# Formation energy and density of states near the Fermi level for a set of crystals of space group R-3m that contain oxygen

The formation energy and density of states near the Fermi level of 6 crystals of space group R-3m that contain oxygen were obtained from PBE calculations run in the unnamed code, and the results are tabulated here. The column of mean atomic mass was derived from the formulas alone.

```
crystal   formation energy (eV/atom)  DOS within 0.2 eV of the Fermi level (states/eV per atom)  mean atomic mass (u)
NaFeO2                        -1.346                                                      0.347                 27.71
RbKCu2O3                      -0.761                                                      0.514                 42.81
Mg4CuO5                       -2.184                                                      0.422                 24.08
HfNbO4                        -2.798                                                      1.006                 55.90
Zn2Cu3O5                      -0.694                                                      0.599                 40.14
AuSbO2                        -0.571                                                      0.574                 87.68
```

Where the density of states near the Fermi level was higher, the mean atomic mass was usually higher too. The tendency did not hold for Mg4CuO5 and NaFeO2. Mg4CuO5 had a density of states near the Fermi level of 0.422 states/eV per atom and a mean atomic mass of 24.08 u, while NaFeO2 had 0.347 states/eV per atom and 27.71 u, so the higher density of states near the Fermi level came with the lower mean atomic mass.